## Crystals of two elements: effective electron mass and effective hole mass

The following table contains calculated values of effective electron mass and effective hole mass for 14 crystals of two elements. The calculations were carried out in GPAW with GLLB-SC. A different method, r2SCAN+D3(BJ), had been used to relax the crystal structures before these calculations were made. No calculation is needed for the mean atomic mass, since it follows from the formula of each crystal.

| crystal | structure | electron mass (mₑ) | mean atomic mass (u) | hole mass (mₑ) |
|---|---|---|---|---|
| GaSe | P6_3/mmc | 0.14 | 74.3 | 0.3 |
| HgI | I4/mmm | 0.20 | 163.7 | 0.6 |
| CuI | P4/nmm | 0.23 | 95.2 | 0.5 |
| CuI | P3m1 | 0.23 | 95.2 | 0.6 |
| GaTe | C2/m | 0.24 | 98.7 | 0.4 |
| Bi2S3 | C2/m | 0.30 | 102.8 | 1.6 |
| MgCl2 | R-3m | 0.41 | 31.7 | 1.5 |
| MgI2 | CdI2 type | 0.49 | 92.7 | 0.8 |
| Li2S | rutile | 0.51 | 15.3 | 1.0 |
| TeBr2 | rutile | 0.53 | 95.8 | 1.2 |
| HfS2 | CdI2 type | 0.66 | 80.9 | 0.9 |
| BeCl2 | Ibam | 0.67 | 26.6 | 3.1 |
| TeCl2 | rutile | 0.76 | 66.2 | 2.2 |
| PCl2 | P-1 | 1.39 | 34.0 | 1.5 |

A larger effective hole mass mostly goes with a larger effective electron mass in this table, but not in every case. An exception to this tendency is formed by Bi2S3 and HfS2. The effective hole mass of Bi2S3 is larger (1.6 mₑ against 0.9 mₑ), yet its effective electron mass (0.30 mₑ) is smaller than that of HfS2 (0.66 mₑ). A further exception is found for HgI and GaTe. The larger effective hole mass is held by HgI (0.6 mₑ against 0.4 mₑ), yet its effective electron mass is smaller: 0.20 mₑ compared with 0.24 mₑ for GaTe. The smallest effective hole mass in this set, 0.3 mₑ, belongs to GaSe, and the largest effective hole mass, 3.1 mₑ, belongs to BeCl2. A mean effective hole mass of 2.1 mₑ is found for the 4 crystals that contain chlorine, and one of 0.8 mₑ for all the others.